### Computed values for crystals that contain platinum: density of states near the Fermi level and maximum atomic spin moment

This table gives 13 crystals that contain platinum and their density of states near the Fermi level and maximum atomic spin moment. All values come from rev-vdW-DF2 calculations run in VASP.

```json
[
  {"crystal": "TiPtTe2Se2", "structure": "P-3m1", "DOS within 0.2 eV of the Fermi level (states/eV per atom)": 0.6, "max. spin moment of an atom (μB)": 0.3},
  {"crystal": "PtReTe4", "structure": "P2/m", "DOS within 0.2 eV of the Fermi level (states/eV per atom)": 0.7, "max. spin moment of an atom (μB)": 0.6},
  {"crystal": "NiPt3", "structure": "Cu3Au type", "DOS within 0.2 eV of the Fermi level (states/eV per atom)": 1.6, "max. spin moment of an atom (μB)": 0.6},
  {"crystal": "Ni2Pt", "structure": "I4/mmm", "DOS within 0.2 eV of the Fermi level (states/eV per atom)": 1.6, "max. spin moment of an atom (μB)": 0.7},
  {"crystal": "VPtSe2S2", "structure": "P3m1", "DOS within 0.2 eV of the Fermi level (states/eV per atom)": 0.4, "max. spin moment of an atom (μB)": 1.2},
  {"crystal": "TiVPtSe6", "structure": "P3m1", "DOS within 0.2 eV of the Fermi level (states/eV per atom)": 0.4, "max. spin moment of an atom (μB)": 1.3},
  {"crystal": "VPtTe2S2", "structure": "P2/m", "DOS within 0.2 eV of the Fermi level (states/eV per atom)": 0.5, "max. spin moment of an atom (μB)": 1.4},
  {"crystal": "VPtTe2Se2", "structure": "P2/m", "DOS within 0.2 eV of the Fermi level (states/eV per atom)": 0.6, "max. spin moment of an atom (μB)": 1.5},
  {"crystal": "Co3Ni3Pt2", "structure": "P4mm", "DOS within 0.2 eV of the Fermi level (states/eV per atom)": 1.2, "max. spin moment of an atom (μB)": 1.8},
  {"crystal": "CrPtS4", "structure": "P2/m", "DOS within 0.2 eV of the Fermi level (states/eV per atom)": 0.4, "max. spin moment of an atom (μB)": 2.5},
  {"crystal": "CrPtSe4", "structure": "P2/m", "DOS within 0.2 eV of the Fermi level (states/eV per atom)": 0.4, "max. spin moment of an atom (μB)": 2.7},
  {"crystal": "Fe3Ni3Pt2", "structure": "P4mm", "DOS within 0.2 eV of the Fermi level (states/eV per atom)": 0.9, "max. spin moment of an atom (μB)": 2.9},
  {"crystal": "MnPt3", "structure": "Cu3Au type", "DOS within 0.2 eV of the Fermi level (states/eV per atom)": 0.8, "max. spin moment of an atom (μB)": 3.7}
]
```

Averaged over the 4 crystals that contain nickel, the density of states near the Fermi level is 1.3 states/eV per atom. Averaged over the others, it is 0.5 states/eV per atom. Knowing the maximum atomic spin moment of a crystal in this table says little about its density of states near the Fermi level.